Below are the mean nearest-neighbour distance, maximum atomic spin moment and degree of spin polarisation near the Fermi level of 8 elemental crystals. All values come from calculations with PBE in the unnamed code.

\begin{tabular}{lrrrr}
\hline
crystal & structure & mean nearest-neighbour distance (Å) & max. spin moment of an atom (μB) & degree of spin polarisation (\%) \\
\hline
Ni & bcc & 2.426 & 0.60 & 69 \\
Co & bcc & 2.432 & 1.80 & 80 \\
Ni & Fd-3m & 2.433 & 0.60 & 67 \\
Co & Fd-3m & 2.435 & 1.86 & 74 \\
Fe & bcc & 2.453 & 2.23 & 48 \\
Co & hcp & 2.477 & 1.68 & 65 \\
Rh & Fd-3m & 2.666 & 0.83 & 1 \\
Ir & bcc & 2.696 & 0.46 & 17 \\
\hline
\end{tabular}

No crystal in the table has a degree of spin polarisation near the Fermi level above that of Co (bcc), which is 80 %, and none has one below that of Rh, which is 1 %. On the whole, the mean nearest-neighbour distance and the degree of spin polarisation near the Fermi level move in opposite directions: where the mean nearest-neighbour distance is larger, the degree of spin polarisation near the Fermi level is mostly lower. Not every pair follows the tendency. Co (bcc) has the larger mean nearest-neighbour distance (2.432 Å, compared with 2.426 Å for Ni (bcc)), yet its degree of spin polarisation near the Fermi level is higher (80 %, compared with 69 %). The 3 crystals that contain cobalt have a mean degree of spin polarisation near the Fermi level of 73 %. For the others, the mean is 40 %.